## Reading a table of lattice parameter a and shear modulus for crystals of space group R32

Here we look at 6 crystals of space group R32. For each one, the lattice parameter a and shear modulus were computed with GFN1-xTB, using tblite, and the results are collected in the table.

```json
[
  {"crystal": "TaRu11", "a (Å)": 4.73, "shear modulus (GPa)": 150.8},
  {"crystal": "Ru11W", "a (Å)": 4.76, "shear modulus (GPa)": 143.8},
  {"crystal": "NbRu11", "a (Å)": 4.76, "shear modulus (GPa)": 139.6},
  {"crystal": "B6PN5", "a (Å)": 4.57, "shear modulus (GPa)": 73.9},
  {"crystal": "B3PN2", "a (Å)": 4.42, "shear modulus (GPa)": 39.1},
  {"crystal": "ScGa3O6", "a (Å)": 5.05, "shear modulus (GPa)": 36.8}
]
```

For shear modulus and lattice parameter a, this table shows no clear relation. Of all the crystals listed, ScGa3O6 has the largest lattice parameter a and B3PN2 the smallest lattice parameter a, with 5.05 Å and 4.42 Å.